### Calculated formation energy and longitudinal speed of sound of crystals that contain zirconium

The formation energy and longitudinal speed of sound of 6 crystals that contain zirconium were computed with AM05. SIESTA was used for all runs, and the table shows the results.

```
crystal     structure  formation energy (eV/atom)  longitudinal speed of sound (km/s)
Ba2ZrSnO6      P4/mmm                      −2.851                               6.428
Ba2ZrHfO6      P4/mmm                      −3.465                               6.373
MgZr2As3Cl     P4/mmm                      −0.971                               5.366
ZrN         rock salt                      −2.086                               8.136
ZrO2         P4_2/nmc                      −3.496                               7.080
Zr2BC            R-3m                      −0.707                               7.515
```

The data give no clear trend between the longitudinal speed of sound and the formation energy. Of all crystals in the table, ZrN has the highest longitudinal speed of sound and MgZr2As3Cl the lowest.